Below are the surface energy, electron affinity and mean nearest-neighbour distance of 8 films with (100) faces. Every value was computed with PBEsol using the unnamed plane-wave code.

| crystal | crystal structure | film | surface energy (J/m²) | electron affinity (eV) | mean nearest-neighbour distance (Å) |
|---|---|---|---|---|---|
| Zn4TeSe2S(100) | I-42m | 5.7 Å | 0.34 | 3.7 | 2.4457 |
| Li2ScInO4(100) | I-4m2 | 6.4 Å | 0.87 | 2.7 | 2.0850 |
| HfO2(100) | P2_1/c | 5.0 Å | 1.65 | 3.8 | 1.9876 |
| LiGeBO4(100) | I-4 | 11.3 Å | 1.50 | 3.7 | 1.5743 |
| LiMgAs(100) | P4/nmm | 7.9 Å | 0.83 | 3.4 | 2.5213 |
| MgGeN2(100) | Pna2_1 | 11.0 Å | 1.75 | 3.5 | 1.8669 |
| LaTaO4(100) | I-4m2 | 6.0 Å | 0.70 | 3.4 | 1.9919 |
| Rb2SiI5Br(100) | I4mm | 15.8 Å | 0.08 | 5.3 | 2.8331 |

The mean nearest-neighbour distance ranges from 1.5743 Å for LiGeBO4(100) up to 2.8331 Å for Rb2SiI5Br(100). On the whole, crystals with a larger mean nearest-neighbour distance have a lower surface energy, though the trend is not strict. One exception is Li2ScInO4(100) against LaTaO4(100): Li2ScInO4(100) has the larger mean nearest-neighbour distance (2.0850 Å against 1.9919 Å), yet its surface energy is higher, at 0.87 J/m² compared with 0.70 J/m². The mean nearest-neighbour distance of HfO2(100) and of LaTaO4(100) is nearly identical, at 1.9876 Å and 1.9919 Å, yet the surface energy is 1.65 J/m² for HfO2(100) and 0.70 J/m² for LaTaO4(100).